**Mean nearest-neighbour distance, minimum direct gap and maximum zone-centre phonon frequency without LO shift across a set of crystals of space group Fm-3m**

Below are the mean nearest-neighbour distance, minimum direct gap and maximum zone-centre phonon frequency without LO shift of 11 crystals of space group Fm-3m. All values come from calculations with PBE in VASP 6.6.1.

| crystal | mean nearest-neighbour distance (Å) | minimum direct gap (eV) | max. phonon at Γ, no LO shift (cm⁻¹) |
|---|---|---|---|
| K3Sb | 3.707 | 0.663 | 112 |
| Rb2TeI6 | 3.244 | 1.655 | 155 |
| Cs2LiInBr6 | 2.975 | 1.571 | 182 |
| Cs2LiInCl6 | 2.804 | 2.765 | 260 |
| Cs2PdCl6 | 2.658 | 1.461 | 317 |
| Cs2NaLaF6 | 2.534 | 6.692 | 435 |
| LiInTl2F6 | 2.306 | 4.046 | 454 |
| Cs2GeF6 | 2.160 | 6.002 | 550 |
| Ba2TaAlO6 | 2.172 | 3.532 | 743 |
| Ca2TiPbO6 | 2.145 | 2.008 | 804 |
| Li2TaNbO6 | 2.141 | 1.967 | 953 |

Taken over the whole table, a lower maximum zone-centre phonon frequency without LO shift is mostly found together with a larger mean nearest-neighbour distance. With a mean nearest-neighbour distance of 2.172 Å, Ba2TaAlO6 exceeds Cs2GeF6 (2.160 Å) in this respect, yet the maximum zone-centre phonon frequency without LO shift of Ba2TaAlO6, 743 cm⁻¹, is higher than that of Cs2GeF6, 550 cm⁻¹. Of the entries, 3 contain oxygen, and their mean maximum zone-centre phonon frequency without LO shift is 833 cm⁻¹, compared with 308 cm⁻¹ for the remaining crystals. Nearly equal in mean nearest-neighbour distance, at 2.160 Å and 2.141 Å, Cs2GeF6 and Li2TaNbO6 still differ clearly in maximum zone-centre phonon frequency without LO shift, at 550 cm⁻¹ and 953 cm⁻¹.